Calculations with PBEsol in CP2K give the mean nearest-neighbour distance and formation energy of the 8 crystals of space group I-43d listed in the table below. The mean atomic mass needs no calculation of this kind, since the formula determines it.

| crystal | mean nearest-neighbour distance (Å) | formation energy (eV/atom) | mean atomic mass (u) |
|---|---|---|---|
| Ge3As4 | 2.51 | 0.1762 | 73.94 |
| Ba4As3 | 3.30 | −1.0849 | 110.58 |
| Ba4Sb3 | 3.50 | −1.0375 | 130.66 |
| Ge3N4 | 1.87 | −0.0894 | 39.13 |
| Ba4Bi3 | 3.58 | −0.9442 | 168.04 |
| Ge3P4 | 2.38 | 0.1952 | 48.83 |
| Sn3N4 | 2.09 | 0.3351 | 58.88 |
| Ge3Sb4 | 2.89 | 0.1948 | 100.70 |

Crystals with a larger mean nearest-neighbour distance tend to have a higher mean atomic mass as well, though the rule is not without exceptions. Ge3P4 is an exception: its mean nearest-neighbour distance is larger than that of Sn3N4 (2.38 Å against 2.09 Å), yet its mean atomic mass is lower, 48.83 u against 58.88 u. Along the series Ge3N4 1.87 Å, Ge3P4 2.38 Å, Ge3As4 2.51 Å, Ge3Sb4 2.89 Å, in which a single element moves down its group, the mean nearest-neighbour distance goes up with every step.